Crystals of space group P4/mmm: elastic constant C12, volume per atom, elastic constant C13 and elastic constant C33

Here are 8 crystals of space group P4/mmm, each with its elastic constant C12, volume per atom, elastic constant C13 and elastic constant C33. The numbers come from calculations with MACE-MPA-0, run in MACE 0.3.16.

```json
[
  {"crystal": "Mg4As2Se", "C12 (GPa)": 25.7, "volume per atom (Å³)": 23.152, "C13 (GPa)": 25.2, "C33 (GPa)": 117.34},
  {"crystal": "CaCu2PbSe4", "C12 (GPa)": 33.5, "volume per atom (Å³)": 24.016, "C13 (GPa)": 16.3, "C33 (GPa)": 69.01},
  {"crystal": "Ca3AlN3", "C12 (GPa)": 36.7, "volume per atom (Å³)": 16.517, "C13 (GPa)": 44.6, "C33 (GPa)": 108.23},
  {"crystal": "Sc3AuRu2", "C12 (GPa)": 66.8, "volume per atom (Å³)": 17.561, "C13 (GPa)": 80.3, "C33 (GPa)": 167.85},
  {"crystal": "AlCdNi6C2", "C12 (GPa)": 117.6, "volume per atom (Å³)": 11.064, "C13 (GPa)": 125.0, "C33 (GPa)": 279.07},
  {"crystal": "Hf2Co4SiGe", "C12 (GPa)": 136.2, "volume per atom (Å³)": 13.412, "C13 (GPa)": 141.8, "C33 (GPa)": 312.62},
  {"crystal": "BaTi3O6", "C12 (GPa)": 167.2, "volume per atom (Å³)": 12.323, "C13 (GPa)": 103.6, "C33 (GPa)": 283.36},
  {"crystal": "PtIrW6", "C12 (GPa)": 256.9, "volume per atom (Å³)": 15.613, "C13 (GPa)": 251.4, "C33 (GPa)": 352.84}
]
```

As a rule, the elastic constant C13 is lower where the volume per atom is larger. PtIrW6 and AlCdNi6C2 break the pattern. The volume per atom of PtIrW6, 15.613 Å³, is larger than the 11.064 Å³ of AlCdNi6C2. Even so, its elastic constant C13 is higher: 251.4 GPa against 125.0 GPa. CaCu2PbSe4 has the largest volume per atom in the table. The smallest belongs to AlCdNi6C2.